Calculated formation energy and mean nearest-neighbour distance for crystals of space group P-3m1

In this experiment 9 crystals of space group P-3m1 were calculated with PBEsol in VASP 6.6.1, and their formation energy and mean nearest-neighbour distance are set out below. Mean atomic masses were obtained from the formulae rather than computed.

```
crystal     mean atomic mass (u)  formation energy (eV/atom)  mean nearest-neighbour distance (Å)
Ba2Ag2BiSb                   137                      −0.730                                3.073
GeSn2Se3                      91                      −0.372                                2.889
Ba2HfSnSe6                   105                      −1.281                                2.844
Al3Te2S                       61                      −0.299                                2.740
Ba2CaSi6                      54                      −0.399                                2.661
Al6CoCu2                      39                      −0.223                                2.424
CoRu2Si6                      48                      −0.409                                2.343
Ti4AlInN2                     45                      −1.263                                2.274
Cs2GeF6                       50                      −2.803                                2.107
```

The mean atomic mass and the mean nearest-neighbour distance broadly go together: crystals whose mean atomic mass is higher mostly have a larger mean nearest-neighbour distance. A departure from this is found for Cs2GeF6 and Al6CoCu2. Although the mean atomic mass of Cs2GeF6 is higher (50 u versus 39 u), its mean nearest-neighbour distance is smaller (2.107 Å versus 2.424 Å).